Computed formation energies for crystals that contain carbon

For 17 crystals that contain carbon, the following table gives the formation energies as calculated with optB86b-vdW in VASP 6.6.1. The mean atomic mass is not a result of the calculations. It follows directly from the formula.

\begin{tabular}{lrr}
\hline
crystal & formation energy (eV/atom) & mean atomic mass (u) \\
\hline
Ge2SnPb2C (P3m1) & 0.7050 & 115.1 \\
Nb3CN2 (Amm2) & -0.9161 & 53.1 \\
Hf3Mo3C2N4 (P3m1) & -0.8192 & 75.3 \\
HfNbC (Cm) & -0.6024 & 94.5 \\
TiTaC2 (P4/mmm) & -0.8892 & 63.2 \\
Mo3SiC4 (P-43m) & 0.4335 & 45.5 \\
Si2Ge2SnC (P3m1) & 0.2754 & 55.4 \\
Nb5C2N3 (P-6m2) & -0.8771 & 53.1 \\
SiC (WC type) & 1.0271 & 20.0 \\
Zr2Hf2CN3 (C2/m) & -1.7913 & 74.2 \\
Ge7Pb3C2 (Cm) & 0.5558 & 96.2 \\
Hf4C3N (Pm-3m) & -1.3597 & 95.5 \\
Zr5C2N3 (P-6m2) & -1.0713 & 52.2 \\
Mn3SnC (Pm-3m) & -0.0872 & 59.1 \\
SiC (Cm) & -0.0080 & 20.0 \\
Hf4CN3 (C2/m) & -1.7999 & 96.0 \\
Ge7Sn3C2 (Cm) & 0.4531 & 74.0 \\
\hline
\end{tabular}

- Sorting by mean atomic mass leaves the formation energy scattered without a clear pattern.
- The 7 crystals that contain nitrogen have a mean formation energy of −1.2335 eV/atom. The others average 0.1863 eV/atom.
- No crystal here goes above the formation energy of SiC (WC type), which is 1.0271 eV/atom, or below that of Hf4CN3, which is −1.7999 eV/atom.